Point defects in crystals that contain copper: change in volume per atom and distance to the site's neighbours

Using UPET 0.3.1 with PET-OMAD-S, the change in volume per atom and distance to the site's neighbours were calculated for 11 point defects in crystals that contain copper. The table below shows what came out.

| crystal | crystal structure | defect | change in volume (%) | mean distance to neighbours (Å) |
|---|---|---|---|---|
| NaLiCu2Se2 | P4mm | 25% Br | 17.05 | 3.2963 |
| AlCuTe2 | I-42d | Pb-doped, cell of 32 atoms | 2.46 | 2.9742 |
| Al2Cu | P-3m1 | Sn-doped, +2% biaxial strain in the (0001) plane, cell of 27 atoms | 0.66 | 2.8883 |
| Cu2ZnSnS4 | I-4 | 6.25% I | 2.95 | 2.7918 |
| Al2CuIr | Pmmm | 6.25% Si, −3% biaxial strain in the (100) plane | 0.03 | 2.7240 |
| Cu2HgSiTe4 | I-42m | Ga-doped, cell of 40 atoms | −0.53 | 2.7011 |
| TiAlCu2 | Heusler | Ge-doped, cell of 32 atoms | −0.05 | 2.6160 |
| Al4Cu15 | P4/mmm | 25% Zn | −0.34 | 2.5588 |
| Cu3AsS4 | Pmn2_1 | Sb-doped, cell of 32 atoms | 2.50 | 2.5279 |
| Cu3Se2 | Cmm2 | P-doped, cell of 30 atoms | −0.41 | 2.3990 |
| Cu3SbS4 | I-42m | Ge-doped, cell of 32 atoms | −1.98 | 2.2734 |

Of all the crystals in the table, NaLiCu2Se2 with 25% Br has the largest change in volume per atom, at 17.05 %, and Ge-doped Cu3SbS4 has the smallest change in volume per atom, at −1.98 %. Comparing any two crystals in the table, the one with the larger distance to the site's neighbours will usually have the larger change in volume per atom too. This is a general pattern rather than a rule without exceptions. Al2CuIr with 6.25% Si does not follow this pattern. Its distance to the site's neighbours of 2.7240 Å is larger than the 2.5279 Å of Sb-doped Cu3AsS4, yet its change in volume per atom, 0.03 %, is smaller than that of Sb-doped Cu3AsS4 (2.50 %). We find another exception in Pb-doped AlCuTe2 and Cu2ZnSnS4 with 6.25% I. Although the distance to the site's neighbours is larger for Pb-doped AlCuTe2 (2.9742 Å) than for Cu2ZnSnS4 with 6.25% I (2.7918 Å), the change in volume per atom of Pb-doped AlCuTe2, 2.46 %, is smaller than that of Cu2ZnSnS4 with 6.25% I, which is 2.95 %.